Volume per atom and band gap results for crystals of space group P-1

This record gives calculated volume per atom and band gap for 17 crystals of space group P-1. The calculations were run in GPAW 26.7.0 with PBE+D3(BJ). Measured band gaps were usually larger than those obtained with PBE+D3(BJ).

```
crystal     volume per atom (Å³)  band gap (eV)
Pt2Se3S                    19.18           0.00
SbI3F8                     22.38           1.54
Sn3Se2S4                   23.50           0.87
In4P3Cl3                   24.35           0.00
Sn3Se4S2                   24.49           0.58
Ti2NbSnS8                  19.62           0.00
TiBr3                      26.55           0.00
LiAgAu2Br8                 26.78           0.26
Zr3Se2S4                   22.63           0.39
ZrHf3Se8                   24.28           0.18
Sb4Te5S                    30.08           0.00
MoTe4Br                    28.84           0.68
SbI3Cl8                    31.65           0.91
MnS2                       15.63           0.24
NbSeSBr2                   24.69           1.22
NbSe2Br2                   25.34           0.83
ZrTiCl8                    25.97           2.50
```

The volume per atom was largest for SbI3Cl8 (31.65 Å³) and smallest for MnS2 (15.63 Å³). The data showed no consistent trend between the volume per atom and the band gap. In4P3Cl3 (24.35 Å³) and NbSeSBr2 (24.69 Å³) were nearly equal in volume per atom. The band gap, however, was 0.00 eV for In4P3Cl3 and 1.22 eV for NbSeSBr2.